### Computed density and volume per atom for crystals that contain lead

Using VASP 6.6.1 and PBE, we obtained the density and volume per atom of 18 crystals that contain lead, listed in the table that follows. The mean atomic mass needs no calculation beyond the formula of each crystal.

```
crystal,structure,density (g/cm³),volume per atom (Å³),mean atomic mass (u)
Cs2PbI2Cl2,I4/mmm,4.1,46.2,114.0
Pb2Se,rutile,7.5,36.3,164.5
PbI7,Fm-3m,6.3,35.8,136.9
CsMoPb4,P6/mmm,9.1,32.1,176.3
Pb3O,Im-3m,9.8,27.1,159.4
SnPb5S6,P-3m1,7.0,26.8,112.3
PbC,Cmmm,7.0,25.9,109.6
Pb2C,antifluorite,9.8,24.0,142.1
ZnSi2Pb2,I4/mmm,7.7,23.1,107.2
LiPb,CsCl type,7.8,22.7,107.1
CuPb,WC type,10.0,22.4,135.4
PbB,wurtzite,8.6,20.9,109.0
ZnPbF,Pmmn,7.7,20.9,97.2
SnPbO2,Pm,7.3,20.4,89.5
ScPbS4,F-43m,5.3,19.8,63.4
Zr2Pb2O3,I4/mmm,9.0,17.1,92.1
PbBiH3,cubic perovskite,8.5,16.4,83.8
Pd3PbC,Pm-3m,11.4,15.7,107.7
```

At the top end of the volume per atom values sits Cs2PbI2Cl2 with 46.2 Å³. At the bottom end is Pd3PbC with 15.7 Å³. Crystals with a higher mean atomic mass tend to have a larger volume per atom as well, though not necessarily without exceptions. One departure concerns Pb3O and Cs2PbI2Cl2. With 159.4 u, Pb3O has a higher mean atomic mass than Cs2PbI2Cl2 with 114.0 u, but its volume per atom is smaller: 27.1 Å³ compared with 46.2 Å³.